Minimum direct gaps were calculated for 18 crystals that contain silicon with PBE in CP2K and are collected below. Before the runs, all structures had been relaxed with PBEsol. The mean atomic mass column comes from the formula, not from the calculations.

| crystal | structure | mean atomic mass (u) | minimum direct gap (eV) |
|---|---|---|---|
| RuSi | P2_13 | 64.58 | 0.3 |
| SiGe2 | C2/m | 57.78 | 0.3 |
| SiGe | Ama2 | 50.36 | 0.5 |
| SiGe | Imm2 | 50.36 | 0.5 |
| SiGeSn2O8 | Pmmm | 38.84 | 0.9 |
| HfTi2SiO8 | Pmmm | 35.86 | 1.3 |
| Si5Ge | P3m1 | 35.51 | 1.4 |
| SiSn6O8 | P6_3mc | 57.89 | 1.7 |
| SiGe3O8 | P2/m | 31.16 | 2.1 |
| ZrSiGe2O8 | Cmmm | 32.71 | 2.2 |
| Si7SnC8 | R3m | 25.71 | 2.4 |
| CdSiH2O4 | Pm | 25.81 | 2.6 |
| Li2SiSnCO7 | P2_1/m | 23.72 | 3.4 |
| Si3N4 | Fd-3m | 20.04 | 3.4 |
| Hf2TiSiO8 | I-4m2 | 46.74 | 3.8 |
| HfSiO4 | P-3m1 | 45.10 | 3.9 |
| K2Si4O9 | P-1 | 22.30 | 4.8 |
| SiO2 | I4/mmm | 20.03 | 5.4 |

- The 7 crystals that contain germanium average 1.1 eV in minimum direct gap. The others average 3.0 eV.
- Where the mean atomic mass is higher, the minimum direct gap is mostly smaller.
- Exception: Hf2TiSiO8 has the higher mean atomic mass (46.74 u vs 31.16 u for SiGe3O8), but its minimum direct gap is larger (3.8 eV vs 2.1 eV).